Data on crystals of two elements: elastic constant C44, volume per atom and estimated Vickers hardness

The elastic constant C44, volume per atom and estimated Vickers hardness of the 11 crystals of two elements in the following table are calculated values, obtained with PET-OMat-S+D3(BJ) as implemented in UPET 0.3.1.

| crystal | structure | C44 (GPa) | volume per atom (Å³) | estimated Vickers hardness (GPa) |
|---|---|---|---|---|
| AlSb | zinc blende | 37.3 | 29.1 | 4 |
| GaP | zinc blende | 65.8 | 20.2 | 8 |
| AlAs | Pa-3 | 38.9 | 20.8 | 6 |
| GaAs | Pa-3 | 38.9 | 21.0 | 6 |
| BP | R-3m | 139.6 | 11.5 | 23 |
| InSb | zinc blende | 18.6 | 35.2 | 2 |
| GaSb | zinc blende | 39.5 | 28.8 | 5 |
| InN | zinc blende | 79.9 | 15.8 | 8 |
| AlN | zinc blende | 181.9 | 10.4 | 19 |
| GaAs | zinc blende | 50.5 | 23.0 | 6 |
| InAs | Pa-3 | 24.6 | 25.8 | 4 |

The elastic constant C44 is highest for AlN, at 181.9 GPa, and lowest for InSb, at 18.6 GPa. There is a general tendency for the elastic constant C44 to be higher in crystals whose estimated Vickers hardness is higher. The tendency does not hold for every pair. AlAs has the higher estimated Vickers hardness (6 GPa against 5 GPa for GaSb), yet its elastic constant C44 of 38.9 GPa is lower than that of GaSb, at 39.5 GPa. In the series GaP 65.8 GPa, GaAs (zinc blende) 50.5 GPa, GaSb 39.5 GPa, each step down the group brings a decrease in the elastic constant C44. Averaged over the 3 entries that contain antimony, the elastic constant C44 is 31.8 GPa, compared with 77.5 GPa for the rest.